Results for crystals that contain hydrogen: band gaps

The values in this table come from PBEsol+D3(BJ) calculations in GPAW and cover the band gaps of 8 crystals that contain hydrogen. A relaxation with r2SCAN precedes these calculations and supplies the crystal structures. The mean atomic mass in the table follows from the formula and is not a calculated result.

```
crystal,band gap (eV),mean atomic mass (u)
BaGeH2O4 (I-42d),4.32,34.50
BaCaGe2H4O8 (I-4),4.20,28.42
LiHS (Ama2),3.32,13.34
KPH2SeO3 (Cm),3.90,24.88
LiHS (Pcca),3.31,13.34
CaGeH2O4 (I-42d),4.33,22.34
LiH (rock salt),2.66,3.97
LiHS (Pmc2_1),3.34,13.34
```

LiH marks the lower end of the band gap values with 2.66 eV, and CaGeH2O4 the upper end with 4.33 eV. Ranking the crystals by band gap and by mean atomic mass gives broadly similar orders, with a larger band gap usually meaning a higher mean atomic mass. The tendency does not hold between CaGeH2O4 and BaCaGe2H4O8: the band gap is 4.33 eV for CaGeH2O4 and 4.20 eV for BaCaGe2H4O8, but the mean atomic mass is 22.34 u for CaGeH2O4 and 28.42 u for BaCaGe2H4O8, so CaGeH2O4 has the lower mean atomic mass. The 4 crystals that contain oxygen have a mean band gap of 4.19 eV, the others a mean of 3.16 eV.